Surface energy and mean nearest-neighbour distance for a set of films that contain cadmium

Using PET-OMAD-S in UPET, we obtained the surface energy and mean nearest-neighbour distance of 10 films that contain cadmium. The table shows them.

\begin{tabular}{lrrrr}
\hline
crystal & crystal structure & film & surface energy (J/m²) & mean nearest-neighbour distance (Å) \\
\hline
CdO(110) & zinc blende & 7.3 Å & 0.8 & 2.122 \\
BeCdSn2P4(100) & I-4 & 11.3 Å & 0.8 & 2.310 \\
Zn2Cd3Se2S3(11-20) & R3m & 6.1 Å & 0.4 & 2.377 \\
MgZnCd2S4(11-20) & P3m1 & 10.0 Å & 0.4 & 2.390 \\
Zn3CdHgS5(11-20) & R3m & 5.9 Å & 0.4 & 2.327 \\
CsCd4As3(11-20) & R-3m & 4.5 Å & 0.4 & 2.710 \\
Cd4Se3S(010) & Cm & 10.6 Å & 0.3 & 2.548 \\
Cd2HgS3(11-20) & P3m1 & 4.1 Å & 0.3 & 2.446 \\
MgCdTe2(11-20) & R3m & 9.3 Å & 0.3 & 2.753 \\
Zn4CdTe5(11-20) & R3m & 8.7 Å & 0.3 & 2.610 \\
\hline
\end{tabular}

In most cases, a larger mean nearest-neighbour distance goes with a lower surface energy. CsCd4As3(11-20) and Cd2HgS3(11-20) go against this trend. The mean nearest-neighbour distance of CsCd4As3(11-20) is larger (2.710 Å against 2.446 Å). Yet its surface energy is higher: 0.4 J/m² against 0.3 J/m². The mean nearest-neighbour distance ranges from 2.122 Å for CdO(110) to 2.753 Å for MgCdTe2(11-20). With similar mean nearest-neighbour distances of 2.310 Å and 2.327 Å, BeCdSn2P4(100) and Zn3CdHgS5(11-20) still differ in surface energy, at 0.8 J/m² and 0.4 J/m².